# Calculated lattice parameter a, Drude plasma energy and Fermi velocity of crystals with the Heusler structure

In what follows, 6 crystals with the Heusler structure are compared by their lattice parameter a, Drude plasma energy and Fermi velocity, all calculated with r2SCAN in VASP.

| crystal | a (Å) | Drude plasma energy (eV) | mean Fermi velocity (×10⁵ m/s) |
|---|---|---|---|
| TaAlNi2 | 5.9364 | 4.2 | 3.74 |
| AlCu2Pt | 5.9386 | 8.5 | 10.76 |
| HfAlNi2 | 6.0332 | 4.8 | 3.97 |
| ZrAlCu2 | 6.2036 | 5.5 | 7.71 |
| TiTaMo2 | 6.3820 | 7.8 | 4.99 |
| TiTaNb2 | 6.5728 | 7.7 | 4.22 |

In general, a higher Fermi velocity goes together with a higher Drude plasma energy, though not in every case. An exception appears with ZrAlCu2 and TiTaMo2. Although ZrAlCu2 has the higher Fermi velocity (7.71 ×10⁵ m/s against 4.99 ×10⁵ m/s), its Drude plasma energy of 5.5 eV is lower than the 7.8 eV of TiTaMo2. Across the table, the Drude plasma energy is highest for AlCu2Pt (8.5 eV) and lowest for TaAlNi2 (4.2 eV).